The minimum direct gap, ionisation energy and electron affinity of 7 films that contain zinc are tabulated below. I obtained them from calculations with PBEsol+D3, carried out in GPAW 26.7.0. The geometries come from an earlier relaxation with PBEsol.

```
crystal            crystal structure                   film  minimum direct gap (eV)  ionisation energy (eV)  electron affinity (eV)
ZnS(110)                 zinc blende                  7.6 Å                      2.5                     6.1                   3.603
ZnO(10-10)                         –  8 Å, O at the surface                      1.0                     5.9                   4.875
ZnGeN2(100)                   Pna2_1                  8.2 Å                      1.3                     5.6                   4.447
Zn2Cd2TeS3(11-20)               P3m1                  8.1 Å                      1.6                     5.5                   3.906
ZnSnP2(110)                    I-42d                  4.0 Å                      1.5                     5.4                   4.290
MgZnNF(11-20)                  P-6m2                  3.5 Å                      2.5                     5.2                   2.796
Na2ZnGeO4(010)                C222_1                  7.7 Å                      2.4                     4.9                   2.512
```

Sorting the table by electron affinity puts most crystals in roughly the reverse order by minimum direct gap, so a larger electron affinity usually means a smaller minimum direct gap. I find that ZnS(110) and Na2ZnGeO4(010) break the tendency. ZnS(110) has the larger electron affinity (3.603 eV to 2.512 eV), while its minimum direct gap, 2.5 eV, is larger than that of Na2ZnGeO4(010), 2.4 eV.